# Transverse speed of sound, longitudinal speed of sound, volume per atom and shear modulus of crystals that contain magnesium

I calculated transverse speed of sound, longitudinal speed of sound, volume per atom and shear modulus for 15 crystals that contain magnesium with PET-OMat-S, using UPET. The results are collected in the table below.

\begin{tabular}{lrrrrr}
\hline
crystal & structure & transverse speed of sound (km/s) & longitudinal speed of sound (km/s) & volume per atom (Å³) & shear modulus (GPa) \\
\hline
MgAl4CoO8 & F-43m & 4.95 & 8.94 & 9.76 & 95 \\
MgZn3Ge2Sn2N8 & P1 & 3.60 & 6.41 & 12.93 & 74 \\
MgGaInO4 & Imma & 3.36 & 6.41 & 12.05 & 61 \\
NaLiMgMn3O8 & R3m & 3.67 & 6.59 & 10.98 & 51 \\
Mg2Ge & antifluorite & 3.48 & 5.73 & 21.96 & 37 \\
Mg5Cd2Se7 & Immm & 2.74 & 4.73 & 21.78 & 37 \\
LiMgPdSn & F-43m & 2.30 & 4.34 & 17.23 & 33 \\
K2MgCrF6 & I4/mmm & 3.23 & 5.72 & 14.41 & 32 \\
MgSiSbAs & I2\_12\_12\_1 & 2.43 & 4.56 & 27.30 & 22 \\
Mg5Zn3SeS7 & P3m1 & 2.75 & 5.49 & 22.44 & 22 \\
Mg3Zn3TeSe3S2 & P31m & 2.28 & 4.47 & 25.01 & 20 \\
Mg5SeS4 & Cm & 2.82 & 5.78 & 23.82 & 18 \\
MgPbAsP & I2\_12\_12\_1 & 1.92 & 3.68 & 28.60 & 18 \\
Mg3ZnC4N8 & C2 & 2.84 & 6.23 & 14.12 & 18 \\
MgAuSn & half-Heusler & 1.11 & 3.05 & 23.10 & 10 \\
\hline
\end{tabular}

The largest value of transverse speed of sound in this set, 4.95 km/s, is that of MgAl4CoO8. The smallest, 1.11 km/s, is that of MgAuSn. On the whole, a higher transverse speed of sound goes with a higher longitudinal speed of sound in this table. Mg2Ge and Mg3ZnC4N8 are an exception. Mg2Ge has the higher transverse speed of sound (3.48 km/s against 2.84 km/s). Yet its longitudinal speed of sound is lower, at 5.73 km/s against 6.23 km/s. For the 3 crystals that contain oxygen, the transverse speed of sound averages 3.99 km/s. For all other crystals in the table it averages 2.62 km/s.